Exercise: degree of spin polarisation near the Fermi level, maximum atomic spin moment and density of states near the Fermi level for a set of crystals that contain ruthenium

The values in the table were not taken from experiment but calculated with LDA in VASP: they gave the degree of spin polarisation near the Fermi level, maximum atomic spin moment and density of states near the Fermi level of 13 crystals that contain ruthenium. Unlike the other columns, the mean atomic mass was not calculated but taken from the chemical formula.

\begin{tabular}{lrrrr}
\hline
crystal & degree of spin polarisation (\%) & max. spin moment of an atom (μB) & mean atomic mass (u) & DOS within 0.2 eV of the Fermi level (states/eV per atom) \\
\hline
AlRuBi2O6 (I4/m) & 56 & 0.6 & 64.20 & 0.52 \\
TaMnAlRu (F-43m) & 50 & 0.7 & 90.98 & 0.92 \\
TaCoAgRu (Pmmm) & 49 & 0.6 & 112.21 & 0.76 \\
La2MnRuO6 (Fm-3m) & 18 & 2.5 & 52.98 & 0.30 \\
SrRuO3 (I4/mcm) & 11 & 0.6 & 47.34 & 0.81 \\
ZrRuPb2O6 (Pmm2) & 11 & 0.5 & 70.27 & 0.43 \\
Al2Co3Ru3 (P-6m2) & 5 & 0.6 & 66.75 & 1.47 \\
Ba2TaRuO6 (P4/mmm) & 4 & 0.3 & 65.27 & 0.41 \\
Ru6GeSn (R-3m) & 4 & 0.3 & 99.72 & 1.45 \\
KLaRu2O6 (Imm2) & 4 & 0.4 & 47.61 & 0.87 \\
Ba2NbRuO6 (P4/mmm) & 2 & 0.3 & 56.46 & 0.41 \\
PtRu7 (P4/mmm) & 1 & 0.4 & 112.82 & 1.76 \\
KRu2BiO6 (Imm2) & 0 & 0.5 & 54.62 & 0.81 \\
\hline
\end{tabular}

As a rule, though not without exceptions, the crystals with the higher degree of spin polarisation near the Fermi level were also those with the larger maximum atomic spin moment. This did not hold for Ba2TaRuO6 and KRu2BiO6. Although the degree of spin polarisation near the Fermi level was higher for Ba2TaRuO6 (4 %) than for KRu2BiO6 (0 %), the maximum atomic spin moment of Ba2TaRuO6 (0.3 μB) was smaller than that of KRu2BiO6 (0.5 μB). Of all entries, AlRuBi2O6 had the highest degree of spin polarisation near the Fermi level (56 %) and KRu2BiO6 the lowest degree of spin polarisation near the Fermi level (0 %). Taking only the 3 crystals that contain aluminium, we obtained a mean degree of spin polarisation near the Fermi level of 37 %, compared with 10 % for all others.